Formation energy, density and volume per atom for a set of crystals that contain aluminium

PBEsol calculations in GPAW gave the formation energy, density and volume per atom listed here for 10 crystals that contain aluminium.

```
crystal            formation energy (eV/atom)  density (g/cm³)  volume per atom (Å³)
AlGa2In4As7 (C2)                        -0.26            5.298                 25.75
Al2S3 (Cc)                              -1.06            2.342                 21.29
Zr3AlN (Pm-3m)                          -0.99            6.068                 17.22
LiAlGa (P6_3/mmc)                       -0.14            3.389                 16.93
AlAg (WC type)                          -0.08            6.904                 16.22
TaAlGa2 (I-4m2)                         -0.28            9.263                 15.57
TiAl2Pt (P3m1)                          -0.42            7.933                 15.54
Al3NiAg (P3m1)                          -0.33            5.357                 15.34
Al6CoCu4Ru (P2/m)                       -0.21            5.865                 13.59
V2AlC (P6_3/mmc)                        -0.55            4.962                 11.79
```

- The volume per atom is largest for AlGa2In4As7, at 25.75 Å³, and smallest for V2AlC, at 11.79 Å³.
- In this table, volume per atom and density show no clear relation.
- Density is the mean atomic mass divided by the volume per atom. With mass in u and volume in Å³, multiplying by 1.6605 gives g/cm³.
- TaAlGa2 and Al3NiAg have nearly the same volume per atom (15.57 Å³, 15.34 Å³) but clearly different densities (9.263 g/cm³, 5.357 g/cm³).